What follows is a table of formation energy, density and lattice parameter a for 6 crystals of space group P-3m1 that contain hydrogen, computed with r2SCAN in VASP. The mean atomic mass column did not need any calculation, since it comes straight from the chemical formula.

\begin{tabular}{lrrrr}
\hline
crystal & mean atomic mass (u) & formation energy (eV/atom) & density (g/cm³) & a (Å) \\
\hline
Ba2NaLiPd2H6 & 43.6 & -0.51 & 4.7 & 5.96 \\
NaLiMg2Pd2H6 & 24.8 & -0.21 & 3.6 & 5.01 \\
BaGa2H2 & 55.8 & -0.55 & 5.3 & 4.51 \\
Ga2PbH2 & 69.7 & 0.20 & 7.4 & 4.38 \\
SrGa2H2 & 45.8 & -0.52 & 4.8 & 4.38 \\
CaGa2H2 & 36.3 & -0.44 & 4.2 & 4.27 \\
\hline
\end{tabular}

Of the crystals in the table, Ga2PbH2 has the highest density (7.4 g/cm³) and NaLiMg2Pd2H6 the lowest density (3.6 g/cm³). Ranking these crystals by mean atomic mass gives the same ranking as by density, without a single exception. Take CaGa2H2 4.2 g/cm³, SrGa2H2 4.8 g/cm³, BaGa2H2 5.3 g/cm³. Only one element is replaced each time, by the next one down the same group, and the density goes up at each step.